# Effective electron mass and minimum direct gap across crystals that contain silver

For 6 crystals that contain silver, we calculated the effective electron mass and minimum direct gap. The calculations used LDA and were carried out in Quantum ESPRESSO. The atomic positions and cells come from an earlier relaxation with PBEsol. The mean atomic mass needs no simulation. Each formula determines it.

| crystal | structure | mean atomic mass (u) | electron mass (mₑ) | minimum direct gap (eV) |
|---|---|---|---|---|
| LiAg3H4F8 | R-3m | 30 | 0.6 | 1.6 |
| AlAgO2 | P6_3/mmc | 42 | 0.5 | 2.7 |
| KAgO2 | Cmcm | 45 | 1.0 | 1.4 |
| KAgO | I4/mmm | 54 | 0.6 | 1.7 |
| NaIn2AgS4 | C2/m | 61 | 0.1 | 0.9 |
| Cs2YAgCl6 | Fm-3m | 68 | 0.4 | 4.0 |

For this set of crystals, the minimum direct gap does not track the mean atomic mass. A calculation does not prove that a crystal can be made. Some of the crystals here exist only on paper.